**Calculated maximum zone-centre phonon frequencies without LO shift across crystals that contain nitrogen**

Here are 10 crystals that contain nitrogen with their maximum zone-centre phonon frequencies without LO shift. None of these numbers were measured. They come from PET-OMat-S calculations run in UPET 0.3.1. One column needs no calculation. The mean atomic mass comes straight from the formula.

```
crystal    structure  max. phonon at Γ, no LO shift (cm⁻¹)  mean atomic mass (u)
W4MoN5         P-6m2                                464.79                  90.1
In2CN           R-3m                                475.64                  63.9
Ta2NbN3        P-6m2                                552.20                  82.8
TaW2N3         P-62m                                569.94                  98.4
Ti3N          P6_322                                580.27                  39.4
Hf2WMoN4        P4mm                                589.56                  86.6
TiNbMoN3        Imm2                                601.84                  46.5
Ti4CN2        I4/mmm                                731.41                  33.1
Al2GaInN4      P-4m2                                744.55                  36.8
YScAl2N4        P4mm                                791.46                  30.5
```

At the top for maximum zone-centre phonon frequency without LO shift stands YScAl2N4, with 791.46 cm⁻¹. At the bottom stands W4MoN5, with 464.79 cm⁻¹. The maximum zone-centre phonon frequency without LO shift and the mean atomic mass tend to move in opposite directions. Where the maximum zone-centre phonon frequency without LO shift is higher, the mean atomic mass is usually lower. The tendency does not hold for TaW2N3 and In2CN. With 569.94 cm⁻¹ against 475.64 cm⁻¹, TaW2N3 has the higher maximum zone-centre phonon frequency without LO shift, but with 98.4 u against 63.9 u, its mean atomic mass is higher. TaW2N3 and Ti3N nearly match in maximum zone-centre phonon frequency without LO shift (569.94 cm⁻¹ and 580.27 cm⁻¹). Their mean atomic mass values, 98.4 u and 39.4 u, are far apart. On average, the maximum zone-centre phonon frequency without LO shift is 541.43 cm⁻¹ for the 3 crystals that contain tungsten, and 639.62 cm⁻¹ for the others.